## Results for point defects in crystals that contain platinum: maximum shift of a host atom and outward shift of the neighbours

This entry records the maximum shift of a host atom and outward shift of the neighbours of 11 point defects in crystals that contain platinum. The values came from PBEsol calculations run in VASP.

```
crystal,crystal structure,defect,max. shift of a host atom (Å),mean outward shift of neighbours (Å)
PtTe,R-3m,"Te-on-Pt antisite, +1% biaxial strain in the (0001) plane, cell of 28 atoms",0.4,0.219
AlGaPt10P2,Pmmm,"Al-on-Pt antisite (site 4 of 4), cell of 28 atoms",0.2,0.163
ZnAl2Ga2Pt,R3m,"Pt-on-Ga antisite (4-fold site), cell of 24 atoms",0.2,0.047
AlPt5P,P4/mmm,"Pt-on-Al antisite, cell of 28 atoms",0.1,0.024
PtIr,R-3m,"Pt-on-Ir antisite, cell of 32 atoms",0.0,0.020
Nb3Pt,Pm-3n,"Pt-on-Nb antisite, cell of 32 atoms",0.1,-0.005
Pt6WMo2,C2/m,"Pt vacancy (next to 5 Mo and 7 Pt), cell of 26 atoms",0.1,-0.035
PdPt,P4/mmm,"Pt vacancy, −0.5% biaxial strain in the (001) plane, cell of 31 atoms",0.1,-0.044
Pt7Sb,Fm-3m,"Pt vacancy (next to 10 Pt and 2 Sb), cell of 31 atoms",0.2,-0.065
Pt4SiGe3,Pm,"Pt vacancy (site 3 of 4), cell of 31 atoms",0.2,-0.088
NiCuPt,half-Heusler,"Pt vacancy, cell of 23 atoms",0.8,-0.769
```

No clear relation between the maximum shift of a host atom and the outward shift of the neighbours was seen in this table. The largest outward shift of the neighbours in the table was found for the Te-on-Pt antisite in PtTe, at 0.219 Å. The smallest outward shift of the neighbours was that of the Pt vacancy in NiCuPt, at -0.769 Å.